MACE calculations with MACE-MPA-0+D3(BJ) gave the formation energy and shear modulus of the 16 crystals of space group Cm set out in the table.

| crystal | formation energy (eV/atom) | shear modulus (GPa) |
|---|---|---|
| ScAlO3 | -3.3818 | 78 |
| Mg2ZrHfTi2O10 | -3.2980 | 63 |
| LuAl2GaO6 | -3.0569 | 70 |
| Sc2SiSnO7 | -2.9851 | 47 |
| YAl2InO6 | -2.9575 | 60 |
| Sc2GaInO6 | -2.7833 | 45 |
| Mg2SiGeO6 | -2.5484 | 58 |
| Al6Se5S | -0.7036 | 22 |
| Zn5CdTe2S4 | -0.6474 | 23 |
| Mo3Te2Se3S | -0.5826 | 23 |
| Cd4HgSe5 | -0.5005 | 11 |
| Sn4Se5S3 | -0.4613 | 20 |
| Al2GaAs2P | -0.4373 | 39 |
| Al6SbAs3P2 | -0.4064 | 36 |
| Ga3In2As5 | -0.2462 | 26 |
| SiGeP2 | -0.0753 | 27 |

- There is a general tendency in the table for a higher shear modulus to go with a lower formation energy, although it does not hold for every pair.
- Compare Al2GaAs2P and Al6Se5S. Although Al2GaAs2P has the higher shear modulus (39 GPa, with 22 GPa for Al6Se5S), its formation energy is higher, at -0.4373 eV/atom against -0.7036 eV/atom.
- For shear modulus, the extremes are ScAlO3 at 78 GPa and Cd4HgSe5 at 11 GPa, the former being the highest and the latter the lowest in the set.
- The 7 crystals that contain oxygen have a mean shear modulus of 60 GPa, against 25 GPa for the others.